Calculated band gap, mean nearest-neighbour distance and density for crystals of space group Cc

For 11 crystals of space group Cc, the band gap, mean nearest-neighbour distance and density were calculated with LDA using SIESTA 5.4.2, and the results are collected in the table. The mean atomic mass was derived from the formula of each crystal rather than calculated.

| crystal | mean atomic mass (u) | band gap (eV) | mean nearest-neighbour distance (Å) | density (g/cm³) |
|---|---|---|---|---|
| AlB2N3 | 15 | 3.1 | 1.51 | 2.9 |
| PNO | 20 | 4.8 | 1.58 | 2.8 |
| TiSiN2O | 24 | 2.5 | 1.70 | 2.9 |
| AsNO | 35 | 2.1 | 1.77 | 4.1 |
| VMnPN | 38 | 0.0 | 1.98 | 5.9 |
| Si3Ge | 39 | 0.0 | 2.35 | 3.5 |
| Zn3SeS2 | 57 | 2.0 | 2.33 | 4.7 |
| AlAgSeS | 61 | 1.6 | 2.34 | 4.7 |
| Nb4AsP3 | 67 | 0.0 | 2.52 | 7.1 |
| GaAgSeS | 72 | 0.7 | 2.36 | 5.4 |
| InAgSeS | 83 | 0.2 | 2.49 | 5.5 |

The band gap decreased step by step along AlAgSeS 1.6 eV, GaAgSeS 0.7 eV, InAgSeS 0.2 eV, where only one element changed, going down its group. Across the table, the band gap was generally smaller for crystals whose mean nearest-neighbour distance was larger. The tendency did not hold for GaAgSeS and VMnPN. Although the mean nearest-neighbour distance of GaAgSeS was larger (2.36 Å, compared with 1.98 Å), its band gap came out larger (0.7 eV, compared with 0.0 eV). InAgSeS and Si3Ge were a further exception: InAgSeS had the larger mean nearest-neighbour distance of the two (2.49 Å against 2.35 Å), yet its band gap was larger than that of Si3Ge (0.2 eV against 0.0 eV). A nearly equal mean nearest-neighbour distance did not mean a similar band gap: Si3Ge (2.35 Å) and Zn3SeS2 (2.33 Å) gave a band gap of 0.0 eV and 2.0 eV, respectively. We expected the LDA band gaps to fall short of measured values, as they usually do. It should be kept in mind that calculations of this kind do not establish that every crystal here can be made. Some are known only on paper.